Mean nearest-neighbour distance and surface energy for a set of films with (11-20) faces

All mean nearest-neighbour distance and surface energy values in the following table come from PET-OMAD-S calculations in UPET. The table covers 10 films with (11-20) faces.

| crystal | crystal structure | film | mean nearest-neighbour distance (Å) | surface energy (J/m²) |
|---|---|---|---|---|
| AlN(11-20) | wurtzite | 4.7 Å | 1.829 | 2.429 |
| VTlC2(11-20) | R3m | 3.5 Å | 1.887 | 1.390 |
| ScAlN2(11-20) | P3m1 | 10.0 Å | 1.904 | 1.490 |
| Al3BAs4(11-20) | R3m | 7.7 Å | 2.293 | 0.626 |
| ScAlAs2(11-20) | R-3m | 7.6 Å | 2.510 | 1.000 |
| Cd2TeS(11-20) | R3m | 6.7 Å | 2.552 | 0.284 |
| Mg3P2(11-20) | P-3m1 | 12.4 Å | 2.554 | 0.935 |
| CdHgTeS(11-20) | R3m | 6.7 Å | 2.559 | 0.212 |
| Pb2SeS(11-20) | R-3m | 6.5 Å | 2.821 | 0.632 |
| GeBiTe2(11-20) | R-3m | 6.2 Å | 2.954 | 0.483 |

In most cases, the crystals whose surface energy is higher are those whose mean nearest-neighbour distance is smaller. Among the exceptions I count Pb2SeS(11-20) and Cd2TeS(11-20). Here the crystal with the higher surface energy, Pb2SeS(11-20) (0.632 J/m² against 0.284 J/m²), has the larger mean nearest-neighbour distance (2.821 Å against 2.552 Å). Al3BAs4(11-20) and Pb2SeS(11-20) have nearly the same surface energy (0.626 J/m² and 0.632 J/m²) but clearly different mean nearest-neighbour distances (2.293 Å and 2.821 Å).